The table below lists the Debye temperature and band gap of 9 crystals that contain scandium, all calculated with PBEsol in VASP.

```
crystal,structure,elastic Debye temperature (K),band gap (eV)
ScB2,P6/mmm,1119.05,0.0
MgSc,CsCl type,394.58,0.0
Sc2O3,P-3m1,474.15,3.4
YScAl2N4,P-42m,494.11,1.7
Sc2InN3,P3m1,429.38,1.7
Sc2ZrB6,R-3m,1053.10,0.0
Sc4GaN5,I4/m,801.10,0.5
ScCuSn,half-Heusler,367.96,0.0
Sc3PbB,Pm-3m,418.21,0.0
```

If you compare the band gap with the Debye temperature crystal by crystal, no clear trend appears. Of all the crystals in the table, ScB2 has the highest Debye temperature, at 1119.05 K, and ScCuSn the lowest Debye temperature, at 367.96 K. The 3 crystals that contain boron have a mean Debye temperature of 863.45 K, while the rest average 493.55 K.